For 7 crystals that contain sodium, minimum direct gap, effective hole mass and formation energy were calculated with the unnamed code at the r2SCAN level, and the results are collected below. Unlike the other columns, the mean atomic mass comes from the formula and not from the calculations.

| crystal | structure | minimum direct gap (eV) | hole mass (mₑ) | mean atomic mass (u) | formation energy (eV/atom) |
|---|---|---|---|---|---|
| Ba2Na4SrCaBi4 | C2/m | 0.63 | 0.1 | 110.9 | −0.8784 |
| Na3VTe4 | P-43m | 1.40 | 2.3 | 78.8 | −0.6849 |
| NaLiCu2S2 | Immm | 2.11 | 1.2 | 36.9 | −0.7540 |
| NaLuSeS | I4_1md | 2.32 | 0.5 | 77.2 | −1.9697 |
| NaLiO2 | P3m1 | 2.55 | 2.5 | 15.5 | −1.2755 |
| Na2GaInS4 | I-4 | 2.84 | 0.7 | 44.8 | −1.1182 |
| Na2WO4 | spinel | 5.74 | 5.1 | 42.0 | −2.3386 |

Crystals with a higher formation energy mostly have a smaller minimum direct gap, though not in every case. Against this trend, Na2GaInS4 has a higher formation energy than NaLuSeS (−1.1182 eV/atom and −1.9697 eV/atom), but its minimum direct gap of 2.84 eV is larger than the 2.32 eV of NaLuSeS. Among these crystals, Na3VTe4 has the highest formation energy (−0.6849 eV/atom) and Na2WO4 the lowest (−2.3386 eV/atom).